## Calculated change in volume per atom and distance to the site's neighbours of point defects in crystals that contain phosphorus

The change in volume per atom and distance to the site's neighbours given here for 6 point defects in crystals that contain phosphorus are calculated values (PBE, the unnamed code).

```
crystal     crystal structure                      defect  change in volume (%)  mean distance to neighbours (Å)
Cd2Sn2AsP3                 C2  In-doped, cell of 32 atoms                  1.05                           2.6334
Nb4AsP3                    Cc  Ge-doped, cell of 32 atoms                  0.64                           2.6306
NbP                    I4_1md  Zr-doped, cell of 36 atoms                  0.91                           2.5982
AlGaPN                     Pm                     16.7% C                 -0.18                           2.0186
GaIn2P3                  Imm2  Zn-doped, cell of 30 atoms                 -1.81                           2.4059
GaP                  wurtzite  Mg-doped, cell of 36 atoms                  0.87                           2.4871
```

With some exceptions, the crystals with a larger distance to the site's neighbours are also those with a larger change in volume per atom. One deviation concerns Ge-doped Nb4AsP3 and Zr-doped NbP: with 2.6306 Å against 2.5982 Å, Ge-doped Nb4AsP3 has the larger distance to the site's neighbours, yet its change in volume per atom, 0.64 %, is smaller than the 0.91 % of Zr-doped NbP. With 1.05 %, the change in volume per atom of In-doped Cd2Sn2AsP3 is the largest in the set. With -1.81 %, that of Zn-doped GaIn2P3 is the smallest. Averaged over the 3 crystals that contain gallium, the change in volume per atom is -0.37 %, while the other crystals give a mean of 0.87 %.